Here we look at 15 crystals of space group C2/m. Their Young's modulus, Debye temperature, Poisson's ratio and longitudinal speed of sound, given in the table, come from calculations with GFN1-xTB carried out in tblite.

| crystal | Young's modulus (GPa) | elastic Debye temperature (K) | Poisson's ratio | longitudinal speed of sound (km/s) |
|---|---|---|---|---|
| CdPb5Se6 | 70.5 | 202.35 | 0.2419 | 3.116 |
| HfTi3C4 | 327.9 | 636.10 | 0.2593 | 7.355 |
| Ti5MoC6 | 348.0 | 755.94 | 0.2707 | 8.718 |
| HfV3C4 | 272.7 | 559.38 | 0.2829 | 6.450 |
| Ti5C2N3 | 314.3 | 748.88 | 0.2897 | 8.767 |
| V3CN2 | 237.5 | 622.22 | 0.2906 | 7.019 |
| NbW6 | 369.5 | 376.65 | 0.2921 | 5.355 |
| Ti2VCN2 | 292.7 | 705.27 | 0.2933 | 8.073 |
| Si4Sn | 97.1 | 393.28 | 0.2985 | 6.335 |
| Si5Sn | 97.1 | 405.65 | 0.3022 | 6.554 |
| Ti5CN4 | 284.2 | 705.73 | 0.3028 | 8.400 |
| Ru3PbO8 | 152.2 | 408.09 | 0.3046 | 5.269 |
| Si3Sn | 94.9 | 370.62 | 0.3109 | 6.125 |
| TiRu3O8 | 158.5 | 465.75 | 0.3320 | 6.027 |
| SiSn | 66.2 | 260.88 | 0.3337 | 4.685 |

The Young's modulus is highest for NbW6, at 369.5 GPa, and lowest for SiSn, at 66.2 GPa. Broadly speaking, the crystals with a higher Young's modulus are also those with a higher Debye temperature, though the link is a tendency rather than a rule. One exception is NbW6 compared with V3CN2. Its Young's modulus of 369.5 GPa exceeds the 237.5 GPa of V3CN2, while its Debye temperature of 376.65 K is lower than the 622.22 K of V3CN2. Among the crystals, 4 contain silicon. Their mean Young's modulus is 88.8 GPa, against 257.1 GPa for the others.